In this section we compare 15 crystals that contain germanium. With r2SCAN+SOC in VASP 6.6.1, we calculate their mean nearest-neighbour distance and density, which the table lists. The mean atomic mass does not come from the calculations. It follows directly from the chemical formula.

```
crystal,structure,mean nearest-neighbour distance (Å),density (g/cm³),mean atomic mass (u)
RuGe,CsCl type,2.61,10.55,87
TiPtGe,half-Heusler,2.58,9.97,105
GePb,zinc blende,2.76,7.21,140
GeTe,rock salt,2.99,6.24,100
GeSe,rock salt,2.81,5.68,76
GeSnTeS,P4/mmm,2.93,5.63,88
GeSn,zinc blende,2.65,5.52,96
Ge3As4,P-43m,2.47,5.27,74
SiGeSn2,P-4m2,2.62,5.01,85
Si10GeSn8C,P1,2.36,4.51,66
TiGeO3,P4mm,1.91,4.46,34
Si5GeSn4,Cm,2.48,4.44,69
GeS,rock salt,2.70,4.43,52
SiGe,wurtzite,2.40,3.91,50
SiGe,zinc blende,2.40,3.91,50
```

The largest mean nearest-neighbour distance we find is that of GeTe, 2.99 Å, and the smallest mean nearest-neighbour distance is that of TiGeO3, 1.91 Å. The mean atomic mass and the mean nearest-neighbour distance mostly rise together: a higher mean atomic mass usually comes with a larger mean nearest-neighbour distance. The trend breaks for TiPtGe and GeSe. Although the mean atomic mass of TiPtGe is higher (105 u, compared with 76 u for GeSe), the mean nearest-neighbour distance of TiPtGe is smaller (2.58 Å, compared with 2.81 Å).